# Results: formation energy, maximum atomic spin moment and volume per atom of crystals of four elements

Listed below are 11 crystals of four elements and their formation energy, maximum atomic spin moment and volume per atom, each computed in VASP 6.6.1 with PBE+U.

```
crystal      structure  formation energy (eV/atom)  max. spin moment of an atom (μB)  volume per atom (Å³)
Rb4EuMg3F12       R-3m                       −3.55                              6.74                  17.4
Y2VSbO7           Imma                       −3.09                              1.88                  12.5
Ba2MnAlO5         Imma                       −2.92                              4.03                  14.8
Ba4TiMn3O12       Cmmm                       −2.68                              3.51                  12.8
Lu2Mn2Ga2O9       Pbam                       −2.66                              3.83                  13.0
Rb2VCu3F10        C2/m                       −2.46                              1.92                  15.6
V2CdB2O7          R-3c                       −2.43                              1.88                  14.8
Ga6Ni2B4O17         Cm                       −2.32                              1.80                  12.4
Na13LiMn2O9         P3                       −1.59                              4.51                  14.5
LiFe2Rh3O8         R3m                       −1.48                              4.23                  11.1
Ba2GdZnHg10       Immm                       −0.28                              7.07                  27.9
```

No clear relation between formation energy and maximum atomic spin moment is apparent in this table. The formation energies range from −3.55 eV/atom for Rb4EuMg3F12 to −0.28 eV/atom for Ba2GdZnHg10.